This table lists the minimum direct gaps of 7 crystals that contain lanthanum, which I calculated with B3LYP in Quantum ESPRESSO 7.5. All structures come from an earlier relaxation with PBEsol, and I used them as they were. The mean atomic mass follows from the chemical formula alone, so it is not a computed result.

```
crystal   structure  mean atomic mass (u)  minimum direct gap (eV)
KLaTi2O6      Fm-3m                 36.97                     3.65
KLaTi2O6       Amm2                 36.97                     3.93
LaAlO3         P3m1                 42.78                     4.75
LaScO3         P3m1                 46.37                     5.74
La2LuYO6       P3m1                 63.77                     6.19
LaYO3          P3m1                 55.16                     6.37
LaLuO3         P3m1                 72.38                     6.44
```

Of all the crystals here, LaLuO3 has the largest minimum direct gap (6.44 eV) and KLaTi2O6 (Fm-3m) the smallest minimum direct gap (3.65 eV). On the whole, a larger minimum direct gap goes with a higher mean atomic mass in this table.

Against this tendency, the mean atomic mass of LaYO3 (55.16 u) is lower than that of La2LuYO6 (63.77 u), although LaYO3 has a larger minimum direct gap (6.37 eV against 6.19 eV). LaYO3 and LaLuO3 show how far apart the mean atomic mass can be at nearly equal minimum direct gap: 6.37 eV and 6.44 eV for the minimum direct gap, 55.16 u and 72.38 u for the mean atomic mass.